**Calculated electron affinity, ionisation energy and band gap across sheets that contain selenium**

Calculations with HSE06@PBE in GPAW supply the electron affinity, ionisation energy and band gap of the 8 sheets that contain selenium gathered in the following table. The structures used here had been relaxed beforehand with rev-vdW-DF2.

```json
[
  {"crystal": "PbSeO3", "form": "2 layers", "electron affinity (eV)": 2.34, "ionisation energy (eV)": 6.7, "band gap (eV)": 4.4},
  {"crystal": "WSe2", "form": "single layer", "electron affinity (eV)": 3.10, "ionisation energy (eV)": 5.3, "band gap (eV)": 2.2},
  {"crystal": "MoSe2", "form": "single layer", "electron affinity (eV)": 3.35, "ionisation energy (eV)": 5.5, "band gap (eV)": 2.1},
  {"crystal": "Sn2TeSe", "form": "2 layers", "electron affinity (eV)": 3.36, "ionisation energy (eV)": 4.4, "band gap (eV)": 1.0},
  {"crystal": "Ge4TeSe3", "form": "2 layers", "electron affinity (eV)": 3.48, "ionisation energy (eV)": 4.4, "band gap (eV)": 1.0},
  {"crystal": "PdSeO3", "form": "2 layers", "electron affinity (eV)": 3.77, "ionisation energy (eV)": 6.3, "band gap (eV)": 2.5},
  {"crystal": "PtSnSe4", "form": "single layer", "electron affinity (eV)": 4.22, "ionisation energy (eV)": 6.0, "band gap (eV)": 1.8},
  {"crystal": "ZrSe2", "form": "4 layers", "electron affinity (eV)": 4.83, "ionisation energy (eV)": 6.0, "band gap (eV)": 1.1}
]
```

As a rule, the ionisation energy tends to be higher where the band gap is larger. An exception appears with WSe2 and ZrSe2. Although WSe2 has the larger band gap (2.2 eV against 1.1 eV), its ionisation energy of 5.3 eV is lower than the 6.0 eV of ZrSe2.